## Transverse speed of sound and minimum optical phonon frequency of crystals of space group Pmm2 that contain iridium: calculated values

Below are 8 crystals of space group Pmm2 that contain iridium. Their transverse speed of sound and minimum optical phonon frequency were computed at the PET-OMat-S level with UPET.

```json
[
  {"crystal": "Ta5NbPtIr", "transverse speed of sound (km/s)": 2.442, "min. optical phonon at Γ (cm⁻¹)": 82},
  {"crystal": "AgIrWMo", "transverse speed of sound (km/s)": 2.549, "min. optical phonon at Γ (cm⁻¹)": 86},
  {"crystal": "Ag2AuIr", "transverse speed of sound (km/s)": 1.394, "min. optical phonon at Γ (cm⁻¹)": 39},
  {"crystal": "TiNi3Ir3W", "transverse speed of sound (km/s)": 2.860, "min. optical phonon at Γ (cm⁻¹)": 95},
  {"crystal": "MnIrB4", "transverse speed of sound (km/s)": 3.975, "min. optical phonon at Γ (cm⁻¹)": 171},
  {"crystal": "Fe2Ni4PtIr", "transverse speed of sound (km/s)": 2.785, "min. optical phonon at Γ (cm⁻¹)": 102},
  {"crystal": "CoIrSiGe", "transverse speed of sound (km/s)": 2.591, "min. optical phonon at Γ (cm⁻¹)": 107},
  {"crystal": "PdIrSi2", "transverse speed of sound (km/s)": 2.519, "min. optical phonon at Γ (cm⁻¹)": 42}
]
```

The minimum optical phonon frequency ranges from 39 cm⁻¹ for Ag2AuIr to 171 cm⁻¹ for MnIrB4. So MnIrB4 has the highest value, and Ag2AuIr has the lowest. The minimum optical phonon frequency and the transverse speed of sound go roughly hand in hand here. A higher minimum optical phonon frequency generally comes with a higher transverse speed of sound. An example against the trend is CoIrSiGe compared with TiNi3Ir3W. With 107 cm⁻¹ against 95 cm⁻¹, CoIrSiGe has the higher minimum optical phonon frequency. Its transverse speed of sound, however, is lower: 2.591 km/s against 2.860 km/s.